For 16 crystals of space group C2/c we have calculated the band gaps with r2SCAN+D3(BJ), using VASP 6.6.1, and the results are collected in the following table. The mean atomic mass needs no calculation of this kind, since the formula determines it.

| crystal | band gap (eV) | mean atomic mass (u) |
|---|---|---|
| RuS4 | 0.00 | 46 |
| VTe4 | 0.00 | 112 |
| CI4 | 1.20 | 104 |
| GeSe2 | 1.33 | 77 |
| VO4 | 1.53 | 23 |
| AsS | 1.87 | 53 |
| TiBr4 | 1.93 | 73 |
| PbF4 | 2.08 | 57 |
| RuO4 | 2.58 | 33 |
| TiCl4 | 2.62 | 38 |
| H4C4NO | 2.63 | 8 |
| CBr4 | 2.97 | 66 |
| HgH3CSO3 | 3.41 | 33 |
| FeC5O5 | 3.78 | 18 |
| CCl4 | 4.67 | 31 |
| SiF4 | 8.82 | 21 |

On the whole, the band gap is smaller where the mean atomic mass is higher. This is a tendency, not a strict law. Compare CBr4 with VO4. The mean atomic mass is 66 u for CBr4 and 23 u for VO4, so that of CBr4 is higher. Even so, the band gap of CBr4, 2.97 eV, is larger than that of VO4, 1.53 eV. Consider the series CCl4 4.67 eV, CBr4 2.97 eV, CI4 1.20 eV. One element is replaced by the next one down its group, and each time the band gap decreases.